The table lists the maximum zone-centre phonon frequency without LO shift, transverse speed of sound and elastic constant C33 of 16 crystals that contain tellurium, calculated with Stillinger-Weber in LAMMPS 22 Jul 2025.

| crystal | structure | max. phonon at Γ, no LO shift (cm⁻¹) | transverse speed of sound (km/s) | C33 (GPa) |
|---|---|---|---|---|
| Zn5Te2S3 | R3m | 441.9 | 2.8 | 128 |
| Zn5CdTe3S3 | P3m1 | 437.1 | 2.5 | 112 |
| Zn4TeSe3 | P3m1 | 327.0 | 2.4 | 104 |
| Zn6Te5S | P31m | 413.1 | 2.1 | 102 |
| Cd6TeSe4S | P3m1 | 352.7 | 2.3 | 99 |
| Hg4TeS3 | P3m1 | 341.4 | 1.6 | 94 |
| Cd2TeSe | P3m1 | 241.5 | 2.0 | 86 |
| Zn3Hg3Te5S | P3m1 | 373.5 | 1.5 | 81 |
| ZnCdTe2 | P3m1 | 265.3 | 1.9 | 74 |
| ZnCd7Te8 | P3m1 | 258.7 | 1.8 | 74 |
| CdTe | P6_422 | 172.6 | 1.2 | 73 |
| ZnCd2HgTe4 | P3m1 | 261.7 | 1.7 | 71 |
| Zn4HgTe5 | I-4 | 274.1 | 1.7 | 71 |
| Hg4Te3Se | P3m1 | 202.3 | 1.4 | 69 |
| CdHg2Te3 | P3m1 | 197.8 | 1.5 | 68 |
| ZnHg3Te4 | P-4m2 | 256.7 | 1.4 | 60 |

Looking across the table, elastic constant C33 and maximum zone-centre phonon frequency without LO shift mostly move together, a higher elastic constant C33 usually meaning a higher maximum zone-centre phonon frequency without LO shift. Despite an elastic constant C33 of 86 GPa, higher than the 71 GPa of Zn4HgTe5, Cd2TeSe has a maximum zone-centre phonon frequency without LO shift of 241.5 cm⁻¹, which is lower than the 274.1 cm⁻¹ of Zn4HgTe5. For the 6 crystals that contain sulfur, the mean maximum zone-centre phonon frequency without LO shift is 393.3 cm⁻¹, compared with 245.8 cm⁻¹ for all other entries. Of all entries, Zn5Te2S3 has the highest maximum zone-centre phonon frequency without LO shift, at 441.9 cm⁻¹, and CdTe the lowest, at 172.6 cm⁻¹.